For 14 crystals of three elements, elastic constant C33, elastic constant C13 and mean nearest-neighbour distance were calculated with PET-OMAD-S using UPET. The results are tabulated below.

| crystal | structure | C33 (GPa) | C13 (GPa) | mean nearest-neighbour distance (Å) |
|---|---|---|---|---|
| TaMoN | P4/nmm | 548.55 | 170.2 | 2.177 |
| V2WP3 | P-62c | 440.98 | 156.9 | 2.385 |
| ZrNbB4 | P6/mmm | 345.87 | 141.9 | 2.025 |
| Nb3Al2W3 | R32 | 284.44 | 143.7 | 2.592 |
| GaB2P3 | I-4m2 | 235.47 | 82.5 | 2.047 |
| AlCu2Ag | R3m | 231.16 | 75.9 | 2.527 |
| AlCuRu | I4mm | 225.83 | 166.8 | 2.532 |
| NbGaC2 | P3m1 | 221.20 | 102.9 | 2.017 |
| AlInS3 | R32 | 139.36 | 55.7 | 2.449 |
| Zn2TeSe | P3m1 | 106.91 | 31.1 | 2.491 |
| Lu2ScIn9 | P-3m1 | 99.04 | 43.2 | 3.160 |
| Ba2SnS3 | P-3m1 | 67.74 | 39.9 | 3.057 |
| GaIn2Se3 | P-3m1 | 63.48 | 36.8 | 2.836 |
| SiSn2Pb5 | R3m | 57.86 | 23.1 | 2.817 |

The mean nearest-neighbour distance ranges from 2.017 Å for NbGaC2 to 3.160 Å for Lu2ScIn9. A larger mean nearest-neighbour distance generally goes with a lower elastic constant C33 in this set. V2WP3 departs from this. Its mean nearest-neighbour distance is larger than that of NbGaC2 (2.385 Å against 2.017 Å), yet its elastic constant C33 is higher (440.98 GPa against 221.20 GPa). The mean nearest-neighbour distance is larger for Nb3Al2W3 (2.592 Å) than for AlInS3 (2.449 Å), but the elastic constant C33 is higher for Nb3Al2W3 (284.44 GPa) than for AlInS3 (139.36 GPa), so this pair is another exception.